Table of outward shift of the neighbours, defect formation energy and maximum shift of a host atom for point defects in crystals that contain tellurium

What follows is a table of outward shift of the neighbours, defect formation energy and maximum shift of a host atom for 14 point defects in crystals that contain tellurium, computed with PET-OMAD-S in UPET.

```
crystal       crystal structure                                                defect  mean outward shift of neighbours (Å)  defect formation energy (eV)  max. shift of a host atom (Å)
ZnCd2Te2Se                 P3m1  Te vacancy (next to 1 Cd and 3 Zn), cell of 23 atoms                                 -0.09                         2.810                          0.918
HfTe2                         –            Te-on-Hf antisite, sheet, cell of 36 atoms                                  0.09                         0.955                          0.120
Zn6TeSe3S2                 P3m1      Se-on-S antisite (site 2 of 2), cell of 36 atoms                                  0.09                         0.205                          0.111
ScInSb2Te6                    –     Te vacancy (site 3 of 6), sheet, cell of 19 atoms                                 -0.03                         1.738                          0.393
ZnCd2Te3                  I-4m2                   Zn-on-Cd antisite, cell of 30 atoms                                 -0.14                        -0.017                          0.149
Cd8Te3Se5                    Cm            Se vacancy (site 3 of 5), cell of 31 atoms                                 -0.27                         2.531                          0.866
TiZnTe4                    P2/m                          Zn vacancy, cell of 23 atoms                                 -0.15                         0.903                          0.239
GaInTe2                  P4/mmm                          Ga vacancy, cell of 31 atoms                                  0.11                         0.589                          0.126
Ge2Sb4Te5Se3                  –     Te vacancy (site 1 of 5), sheet, cell of 27 atoms                                 -0.10                         1.238                          0.315
Ge4TeSe3                    R3m                          Te vacancy, cell of 31 atoms                                 -0.19                         1.570                          0.462
Hg4Te3S                    Pmm2                    Te-on-S antisite, cell of 32 atoms                                  0.23                         0.048                          0.241
Zn3CdHg3Te7                 R3m     Hg-on-Zn antisite (site 2 of 3), cell of 42 atoms                                  0.15                         0.454                          0.177
AlAgTe2                    R-3m                          Te vacancy, cell of 51 atoms                                  0.22                         1.525                          0.310
TaNbTe8                    P422                   Ta-on-Nb antisite, cell of 40 atoms                                  0.00                         0.395                          0.043
```

There is a tendency for a higher defect formation energy to go with a larger maximum shift of a host atom. It is a tendency, not a strict rule. Compare the Te-on-Hf antisite in HfTe2 with the Te-on-S antisite in Hg4Te3S: the defect formation energy is 0.955 eV for the Te-on-Hf antisite in HfTe2 and 0.048 eV for the Te-on-S antisite in Hg4Te3S, so the Te-on-Hf antisite in HfTe2 has the higher defect formation energy. Even so, its maximum shift of a host atom of 0.120 Å is smaller than the 0.241 Å of the Te-on-S antisite in Hg4Te3S. Another pair that does not fit is the Ta-on-Nb antisite in TaNbTe8 and the Zn-on-Cd antisite in ZnCd2Te3. Although the Ta-on-Nb antisite in TaNbTe8 has the higher defect formation energy, at 0.395 eV versus -0.017 eV, its maximum shift of a host atom is smaller: 0.043 Å against 0.149 Å for the Zn-on-Cd antisite in ZnCd2Te3. The 5 crystals that contain selenium have a mean maximum shift of a host atom of 0.534 Å, the others one of 0.200 Å. The maximum shift of a host atom ranges from 0.043 Å for the Ta-on-Nb antisite in TaNbTe8 up to 0.918 Å for the Te vacancy in ZnCd2Te2Se. The defect energies are for neutral defects, with atoms exchanged against the pure elements.